Computed band gaps for crystals of space group Cm

For 12 crystals of space group Cm, the band gaps were calculated with HSE06@PBE using GPAW 26.7.0, and the results are collected in the table below. Structural relaxation had been carried out beforehand with PBE, and the resulting structures were used without further change. The mean atomic mass listed in the table is not a result of the calculations but follows directly from the chemical formula.

```
crystal      band gap (eV)  mean atomic mass (u)
Ge2BiSbTe5            0.48                123.78
Cd6Te5S               1.10                112.04
Cd2TeS                1.10                 96.12
Zn3Cd5Se8             1.40                 86.87
Sn4Se5S3              1.02                 80.49
Ta2O5                 4.90                 63.13
Al8GaInAs10           1.95                 57.48
Al2In3BP6             1.27                 49.59
Al2WSnO8              3.82                 40.38
Al3AsP2               2.19                 36.30
Al6Ga2P7N             1.32                 33.26
SiGeO4                6.01                 27.45
```

The band gap and the mean atomic mass tend to move in opposite directions: crystals with a larger band gap mostly show a lower mean atomic mass. Ta2O5 departs from this tendency: its band gap is larger than that of Al6Ga2P7N (4.90 eV against 1.32 eV), yet its mean atomic mass is higher (63.13 u against 33.26 u). The largest band gap in the table belongs to SiGeO4, at 6.01 eV, while the smallest is that of Ge2BiSbTe5, at 0.48 eV. Averaged over the 3 crystals that contain oxygen, the band gap is 4.91 eV. For the others, the mean is 1.31 eV.

Whether each of these crystals can actually be prepared is not determined by calculations of this type, and several exist only on paper.